For this comparison I took 6 crystals that contain strontium and calculated their maximum atomic spin moments with vdW-DF-cx, using SIESTA. The geometries were relaxed beforehand, using PBEsol. Unlike the other values, the mean atomic mass comes straight from the chemical formula.

```
crystal     structure  mean atomic mass (u)  max. spin moment of an atom (μB)
SrTi3O6        P4/mmm                    33                              1.60
SrCaFeBiO6      F-43m                    49                              2.42
SrFe2P4O14        P-1                    26                              4.09
Sr2RhO4        I4/mmm                    49                              0.29
Sr2CrO4        I4/mmm                    42                              1.73
Sr2FePbO6        I4/m                    53                              2.51
```

Of all the crystals in the table, SrFe2P4O14 has the largest maximum atomic spin moment, 4.09 μB. The smallest maximum atomic spin moment, 0.29 μB, belongs to Sr2RhO4. I looked for a link between the mean atomic mass and the maximum atomic spin moment in these crystals and did not find a clear one. Splitting the table in two, I get a mean maximum atomic spin moment of 3.01 μB for the 3 crystals that contain iron and of 1.21 μB for the rest.